We calculated the densities of states near the Fermi level of 17 crystals that contain tantalum. The method was PBEsol, and the program was GPAW. We did not relax the structures again. They had been relaxed with rev-vdW-DF2 before. The mean atomic mass is not a calculated result. It follows from the formula.

```
crystal	structure	mean atomic mass (u)	DOS within 0.2 eV of the Fermi level (states/eV per atom)
TaSiC2	Pmm2	58.3	0.363
TaMoSe4	P-6m2	98.8	0.425
TaWSe3S	P3m1	105.6	0.440
TaWTe2Se2	P3m1	129.7	0.504
TaMoTe2Se2	P3m1	115.0	0.520
TaWTe2Se2	P-6m2	129.7	0.524
TaWTe4	P-6m2	145.9	0.541
TaMoTe4	P-6m2	131.2	0.544
ZrTaTeSe3	P3m1	106.1	0.561
TaMoTeSe3	P3m1	106.9	0.590
TaWTeSe3	P3m1	121.6	0.597
TaReS4	P-6m2	82.6	0.700
TaWTe3S	P3m1	129.9	0.725
TaReTeSe3	P3m1	121.9	0.839
TaTeSe	P-6m2	129.2	0.995
TaNbTe2Se2	P-6m2	114.5	1.054
TaTeS	P-6m2	113.5	1.144
```

Knowing the density of states near the Fermi level of a crystal here does not tell us much about its mean atomic mass. The mean density of states near the Fermi level is 0.703 states/eV per atom for the 13 crystals that contain tellurium, and 0.482 states/eV per atom for the rest.